Effective electron mass, effective hole mass and volume per atom for a set of crystals that contain gallium

The table below lists effective electron mass, effective hole mass and volume per atom for 18 crystals that contain gallium. All values were calculated with r2SCAN in VASP.

<table>
<tr><th>crystal</th><th>electron mass (mₑ)</th><th>hole mass (mₑ)</th><th>volume per atom (Å³)</th></tr>
<tr><td>GaAlN2 (Pca2_1)</td><td>0.26</td><td>0.651</td><td>10.902</td></tr>
<tr><td>AlGa5N6 (R3)</td><td>0.21</td><td>0.498</td><td>11.256</td></tr>
<tr><td>GaSnBO4 (Pnma)</td><td>0.79</td><td>1.792</td><td>12.129</td></tr>
<tr><td>KGaSiO4 (P6_3)</td><td>0.48</td><td>2.561</td><td>14.851</td></tr>
<tr><td>GaB2SbP2 (P3m1)</td><td>0.33</td><td>0.230</td><td>16.662</td></tr>
<tr><td>CaGaSnH (P3m1)</td><td>0.31</td><td>0.100</td><td>20.314</td></tr>
<tr><td>ZnGa2S4 (I-4)</td><td>0.25</td><td>0.489</td><td>20.897</td></tr>
<tr><td>Ga8As5P3 (Amm2)</td><td>0.08</td><td>0.185</td><td>21.756</td></tr>
<tr><td>Ga7As6P (R3m)</td><td>0.07</td><td>0.144</td><td>22.370</td></tr>
<tr><td>Al5Ga3As8 (P3m1)</td><td>0.14</td><td>0.248</td><td>22.834</td></tr>
<tr><td>AlGaIn2P4 (P-4m2)</td><td>0.15</td><td>0.244</td><td>22.888</td></tr>
<tr><td>GaInS2 (I222)</td><td>0.36</td><td>0.534</td><td>23.464</td></tr>
<tr><td>GaAg2BiS4 (I-42m)</td><td>0.61</td><td>0.629</td><td>24.554</td></tr>
<tr><td>AlGaInAs3 (Pm)</td><td>0.07</td><td>0.149</td><td>24.569</td></tr>
<tr><td>Ga3In3As5P (Pmm2)</td><td>0.03</td><td>0.082</td><td>25.064</td></tr>
<tr><td>AlGaSbAs (I2_12_12_1)</td><td>0.14</td><td>0.221</td><td>25.840</td></tr>
<tr><td>Ga4In2Sb3AsP2 (P1)</td><td>0.05</td><td>0.088</td><td>26.577</td></tr>
<tr><td>GaCuTe2 (I-42d)</td><td>0.07</td><td>0.170</td><td>27.333</td></tr>
</table>

The effective hole mass and the effective electron mass broadly rise together: where the effective hole mass is larger, the effective electron mass is mostly larger. An exception appears for Al5Ga3As8 and CaGaSnH, where Al5Ga3As8 has the larger effective hole mass (0.248 mₑ against 0.100 mₑ) but a smaller effective electron mass (0.14 mₑ against 0.31 mₑ). Another counterexample comes from AlGa5N6 and GaB2SbP2. Although AlGa5N6 shows the larger effective hole mass of the two, at 0.498 mₑ against 0.230 mₑ, its effective electron mass is smaller, with 0.21 mₑ for AlGa5N6 and 0.33 mₑ for GaB2SbP2. The effective electron mass ranges from 0.03 mₑ for Ga3In3As5P to 0.79 mₑ for GaSnBO4. On average, the effective electron mass is 0.08 mₑ for the 7 crystals that contain arsenic and 0.35 mₑ for the others.